Computed values of band gap, mean nearest-neighbour distance and electron affinity, films with (100) faces

The table below lists 12 films with (100) faces with their band gap, mean nearest-neighbour distance and electron affinity. All values were calculated with AM05 in SIESTA 5.4.2.

```
crystal          crystal structure                     film  band gap (eV)  mean nearest-neighbour distance (Å)  electron affinity (eV)
Ga3InO6(100)                     –  12 Å, In at the surface          2.043                               1.8985                     4.8
GaIn4As4P(100)               I-4m2                    8.4 Å          1.007                               2.5663                     3.8
AlGa3O6(100)                     –  12 Å, Al at the surface          2.364                               1.8691                     4.4
SrZnNF(100)                 P4/nmm                    5.5 Å          0.983                               2.1652                     2.2
BaIF(100)                   P4/nmm                   11.5 Å          4.179                               2.9006                     0.7
TiSnO4(100)                  I-4m2                    3.9 Å          2.604                               1.9135                     5.0
NbCuO3(100)                   C2/m                   10.2 Å          1.499                               1.8632                     4.2
Zn5TeSe2S2(100)              I-4m2                    6.1 Å          1.689                               2.3925                     3.4
ZrHfO4(100)                   P2_1                   10.1 Å          3.344                               2.0519                     3.5
Ga2O3(100)                       –  12 Å, Ga at the surface          2.009                               1.8812                     5.1
Cd2SeS(100)                 Pmn2_1                    4.3 Å          2.293                               2.4979                     3.5
Cs5Sr2Sb3(100)              I4/mmm                   11.7 Å          0.404                               3.5828                     0.9
```

- The electron affinity and the mean nearest-neighbour distance tend to move in opposite directions: where the electron affinity is larger, the mean nearest-neighbour distance is usually smaller.
- GaIn4As4P(100) and SrZnNF(100) go against this tendency. With an electron affinity of 3.8 eV, GaIn4As4P(100) is above SrZnNF(100) (2.2 eV), while the mean nearest-neighbour distance of GaIn4As4P(100), 2.5663 Å, is larger than that of SrZnNF(100), 2.1652 Å.
- Splitting the table helps here: the 6 crystals that contain oxygen have an average electron affinity of 4.5 eV, the other crystals one of 2.4 eV.
- The largest electron affinity in the table belongs to Ga2O3(100), with 5.1 eV, and the smallest to BaIF(100), with 0.7 eV.